The table below lists the maximum shift of a host atom, defect formation energy, density of states near the Fermi level and outward shift of the neighbours of 15 point defects in crystals that contain nitrogen. I calculate all values with PBE in Quantum ESPRESSO.

| crystal | crystal structure | defect | max. shift of a host atom (Å) | defect formation energy (eV) | DOS within 0.4 eV of the Fermi level (states/eV per atom) | mean outward shift of neighbours (Å) |
|---|---|---|---|---|---|---|
| Ta2Mo2CN3 | P3m1 | N vacancy (site 2 of 3), cell of 31 atoms | 0.083 | 3.052 | 0.393 | 0.04 |
| Ti2CN | R-3m | Ti vacancy, cell of 27 atoms | 0.100 | 5.631 | 0.221 | 0.08 |
| Hf2TiCN2 | P3m1 | Hf vacancy (next to 3 C and 3 N), cell of 23 atoms | 0.110 | 4.354 | 0.190 | 0.09 |
| Ti4CN3 | Cmmm | Ti vacancy (next to 2 C and 4 N), cell of 31 atoms | 0.089 | 4.657 | 0.308 | 0.06 |
| HfTiN2 | P4/mmm | Ti-on-Hf antisite, cell of 32 atoms | 0.053 | -0.029 | 0.415 | -0.02 |
| TiTaCN | P4/mmm | Ti vacancy, cell of 31 atoms | 0.067 | 4.247 | 0.336 | 0.04 |
| NbMoCN | P3m1 | Mo vacancy, cell of 35 atoms | 0.143 | 2.769 | 0.415 | 0.11 |
| NbN | WC type | N vacancy, cell of 35 atoms | 0.018 | 1.966 | 0.235 | 0.01 |
| VMoN2 | P-3m1 | N vacancy, cell of 35 atoms | 0.089 | 2.165 | 0.485 | 0.05 |
| Zr4CN3 | R-3m | C vacancy, cell of 31 atoms | 0.076 | 1.706 | 0.310 | 0.08 |
| TaNb4N5 | P-6m2 | N vacancy (site 3 of 3), cell of 39 atoms | 0.021 | 4.407 | 0.237 | 0.02 |
| Cu2NF | P-4m2 | Cu vacancy, cell of 31 atoms | 0.293 | 1.099 | 0.411 | 0.07 |
| WMoN2 | P3m1 | N vacancy (site 1 of 4), cell of 31 atoms | 0.033 | 1.258 | 0.428 | -0.03 |
| V3CN2 | P-3m1 | V vacancy (next to 6 N), cell of 23 atoms | 0.111 | 1.585 | 0.649 | 0.03 |
| B3AsN2 | Imm2 | As-on-B antisite (3-fold site), cell of 30 atoms | 0.464 | 4.363 | 0.016 | 0.41 |

Crystals with a larger maximum shift of a host atom mostly have a larger outward shift of the neighbours as well, though not without exception. Against this tendency, the V vacancy in V3CN2 has a larger maximum shift of a host atom than the C vacancy in Zr4CN3 (0.111 Å against 0.076 Å) and yet a smaller outward shift of the neighbours (0.03 Å against 0.08 Å). Of all the crystals here, the As-on-B antisite in B3AsN2 comes out with the largest maximum shift of a host atom (0.464 Å), while the N vacancy in NbN has the smallest (0.018 Å).

I treat the defects as neutral and take their energies for atoms exchanged with the pure elements.